The following table contains the calculated formation energy, density and volume per atom for 11 crystals that contain lead. All values were obtained with MACE-MPA-0 in MACE.

| crystal | formation energy (eV/atom) | density (g/cm³) | volume per atom (Å³) |
|---|---|---|---|
| Ta6GaPb (Pm-3) | 0.071 | 15.797 | 17.90 |
| Pb8Sb4H2O (I4/mmm) | -0.027 | 8.869 | 27.00 |
| ScTaPb2O6 (Pmm2) | -2.513 | 8.625 | 14.18 |
| BaSr2Hf4PbO12 (I4/mmm) | -3.323 | 8.218 | 14.40 |
| HgPb4Te5 (C2/m) | -0.336 | 8.087 | 34.24 |
| MgNb2Pb3O9 (P-3m1) | -2.182 | 7.890 | 13.69 |
| Pb2SeS (Fd-3m) | -0.558 | 7.595 | 28.72 |
| SnPb5Se6 (C2/m) | -0.552 | 7.564 | 29.79 |
| SrCuPbO3 (C2/c) | -1.591 | 7.374 | 15.25 |
| CaTi2PbO6 (P4/mmm) | -2.839 | 5.997 | 12.16 |
| CdPbS2 (P3m1) | -0.485 | 5.178 | 30.77 |

When the crystals were compared pairwise, the one with the larger volume per atom usually also had the higher formation energy. The trend was broken by SnPb5Se6 and Ta6GaPb: although the volume per atom was larger for SnPb5Se6 (29.79 Å³) than for Ta6GaPb (17.90 Å³), the formation energy of SnPb5Se6 was lower, at -0.552 eV/atom against 0.071 eV/atom. BaSr2Hf4PbO12 and MgNb2Pb3O9 also ran counter to the tendency, in that BaSr2Hf4PbO12 had a larger volume per atom than MgNb2Pb3O9 (14.40 Å³ and 13.69 Å³, respectively) but a formation energy that was lower (-3.323 eV/atom compared with -2.182 eV/atom). Of the crystals in the table, Ta6GaPb had the highest formation energy (0.071 eV/atom) and BaSr2Hf4PbO12 the lowest formation energy (-3.323 eV/atom). Grouping the crystals showed that the 6 that contain oxygen had an average formation energy of -2.079 eV/atom, while the remaining ones had an average of -0.372 eV/atom.

Whether all of these crystals can actually be made was not addressed by the calculations, and some of them exist only on paper.